The minimum direct gap and Young's modulus in this table come from PBEsol calculations in VASP and cover 13 crystals that contain copper.

| crystal | structure | minimum direct gap (eV) | Young's modulus (GPa) |
|---|---|---|---|
| Cu3AgBr4 | P-43m | 0.384 | 22 |
| Li2CuSb | F-43m | 1.038 | 95 |
| AlGaCu2O4 | P-3m1 | 2.115 | 187 |
| Al3CuP2S2 | P-4m2 | 1.220 | 102 |
| CuInS2 | P3m1 | 0.420 | 49 |
| CdCu2SiSe4 | I-42m | 0.347 | 68 |
| Al2CuAgTe4 | I-4 | 1.058 | 56 |
| Cs2CuAgO2 | C2/m | 1.255 | 16 |
| AlGa2Cu3O6 | C2/m | 1.332 | 180 |
| CuBSeS | P-4 | 1.498 | 149 |
| YAl2Cu3O6 | C2/m | 2.013 | 164 |
| AlGaCu2O4 | R-3m | 2.115 | 187 |
| CuInS2 | R-3m | 1.118 | 36 |

On the whole, minimum direct gap rises with Young's modulus in this table, with some exceptions. One case against the trend: for CdCu2SiSe4 the Young's modulus is 68 GPa and the minimum direct gap is 0.347 eV, for Cs2CuAgO2 the Young's modulus is 16 GPa and the minimum direct gap is 1.255 eV. The higher Young's modulus here comes with the smaller minimum direct gap. The 5 crystals that contain oxygen have a mean minimum direct gap of 1.766 eV. The others average 0.885 eV.